For 12 crystals that contain calcium, the table shows the linear thermal expansion coefficient at 300 K, volume per atom, Debye temperature and entropy at 298 K. These were obtained from PET-OMAD-S calculations in UPET 0.3.1.

```
crystal     structure  linear thermal expansion at 300 K (×10⁻⁶/K)  volume per atom (Å³)  elastic Debye temperature (K)  entropy at 298 K (J/(K·mol of atoms))
CaMg2C3N6        C2/m                                         12.1                11.860                         502.51                                  15.55
CaMo2PbO8         I-4                                         16.0                13.750                         321.43                                  24.05
CaBe2As2        P-3m1                                         11.7                17.268                         439.38                                  24.18
Ca3CdF8         Pm-3m                                         19.2                13.218                         432.78                                  24.59
CaNi2P2        I4/mmm                                         13.1                13.834                         519.26                                  26.14
CaIrSi3          I4mm                                         13.0                17.100                         313.85                                  27.98
CaMgS2         P4/mmm                                         17.9                20.078                         494.69                                  28.82
SrCa3Br2N2         Pm                                         16.9                20.808                         360.77                                  30.82
Ca5Se4S          Immm                                         15.5                24.641                         342.89                                  34.24
Ca2TeS         P4/mmm                                         23.0                26.975                         316.48                                  36.75
Ca6As2PI3        C2/m                                         23.4                29.367                         245.50                                  39.28
CaPt5          P6/mmm                                          7.8                17.794                         295.70                                  40.31
```

The table shows a link between the two properties. A higher entropy at 298 K mostly comes with a larger volume per atom. The tendency fails for CaPt5 and Ca5Se4S. Of the two, CaPt5 has the higher entropy at 298 K, with 40.31 J/(K·mol of atoms) against 34.24 J/(K·mol of atoms). But the volume per atom of CaPt5 is smaller: 17.794 Å³ against 24.641 Å³. The volume per atom averages 23.898 Å³ over the 3 crystals that contain sulfur. Over the rest it averages 17.222 Å³.